Listed below are 12 crystals of space group P3m1 that contain arsenic with their density, formation energy and mean nearest-neighbour distance, calculated in GPAW at the PBEsol level. The mean atomic mass requires no calculation. It is fixed by the formula.

```
crystal,mean atomic mass (u),density (g/cm³),formation energy (eV/atom),mean nearest-neighbour distance (Å)
AlIn7Sb5As3,104,5.54,-0.105,2.69
In4SbAs3,101,5.66,-0.148,2.65
Li2AlGa2As,43,3.94,-0.246,2.65
MnCd3As2I2,99,5.21,-0.124,2.61
TaNbAs2,106,9.74,0.117,2.60
Al2Ga2Sb3As,79,4.82,-0.160,2.58
AlIn3As4,84,5.21,-0.233,2.56
Ga2InBiAs2,102,6.18,-0.129,2.53
GaAlAs2,62,4.45,-0.359,2.46
Al4In2As3P3,55,3.90,-0.369,2.45
Zn4As2S,63,4.64,-0.142,2.32
AlB2Sb2As,61,5.20,0.164,2.23
```

Ordering the crystals by mean atomic mass shows that the density is generally higher where the mean atomic mass is higher. Compared with AlB2Sb2As, Zn4As2S has a higher mean atomic mass (63 u against 61 u) but a density that is lower (4.64 g/cm³ against 5.20 g/cm³). This pair runs against the tendency. Zn4As2S is less dense than AlB2Sb2As because its atoms occupy more room (22.65 Å³ per atom against 19.53 Å³). Their greater mass does not offset this. A mean density of 4.72 g/cm³ is found for the 7 crystals that contain aluminium, compared with 6.29 g/cm³ for the rest. Of all entries, TaNbAs2 has the highest density (9.74 g/cm³) and Al4In2As3P3 the lowest density (3.90 g/cm³). Not all of these crystals are necessarily possible to make. Calculations of this type cannot decide that, and some exist only on paper.